Results for crystals that contain fluorine: volume per atom, refractive index and static permittivity

The following table holds volume per atom, refractive index and static permittivity of 13 crystals that contain fluorine, as computed with PBEsol in the unnamed code.

| crystal | volume per atom (Å³) | long-wavelength refractive index | static relative permittivity |
|---|---|---|---|
| CaF2 (fluorite) | 13.272 | 1.52 | 8.1 |
| CaF2 (P4/mmm) | 13.446 | 1.54 | 10.9 |
| PaNa3F8 (I4/mmm) | 13.466 | 1.51 | 6.8 |
| CsBe2BO3F2 (R32) | 13.547 | 1.53 | 5.3 |
| K2TiF6 (P-3m1) | 14.564 | 1.53 | 9.9 |
| ScF3 (R-3c) | 16.220 | 1.50 | 8.3 |
| GeF3 (Fm-3m) | 16.312 | 1.61 | 17.5 |
| BaSrPbF6 (P3m1) | 17.425 | 1.64 | 15.7 |
| CsCdF3 (cubic perovskite) | 17.761 | 1.65 | 9.7 |
| Y2ScInF12 (I-42m) | 18.717 | 1.45 | 8.4 |
| SrCuTeF (P4/nmm) | 19.957 | 2.63 | 13.6 |
| PbBrF (P4/nmm) | 21.649 | 2.35 | 42.3 |
| PbIF (P4/nmm) | 26.359 | 2.44 | 36.1 |

The volume per atom is largest for PbIF (26.359 Å³) and smallest for CaF2 (fluorite) (13.272 Å³). We see a general tendency for a larger volume per atom to go with a higher static permittivity. Not every pair follows the pattern. For ScF3 and CaF2 (P4/mmm), the volumes per atom are 16.220 Å³ and 13.446 Å³, so ScF3 has the larger volume per atom, yet the static permittivities are 8.3 and 10.9, and the static permittivity of ScF3 is the lower one. One more counterexample comes from Y2ScInF12 and GeF3. For volume per atom, we get 18.717 Å³ for Y2ScInF12 and 16.312 Å³ for GeF3. For static permittivity, we get 8.4 for Y2ScInF12 and 17.5 for GeF3. So Y2ScInF12 has the larger volume per atom but the lower static permittivity.